Overview of crystals of space group Cmcm with calculated band gaps

This table gives calculated values, not measured ones: the band gaps of 8 crystals of space group Cmcm, obtained with HSE06 in VASP. A relaxation with PBE precedes these calculations and supplies the crystal structures. The calculations do not produce the mean atomic mass. It comes directly from the chemical formula.

```
crystal	band gap (eV)	mean atomic mass (u)
CsCuCl2	3.6	67
K2CuSb	1.8	66
BiAsO4	3.0	58
CsNaCl2	6.0	57
K2LiSb	1.4	52
K2LiAs	1.2	40
MgTi2O5	4.4	25
NaHO	4.5	13
```

In this table, the band gap and the mean atomic mass show no clear relation.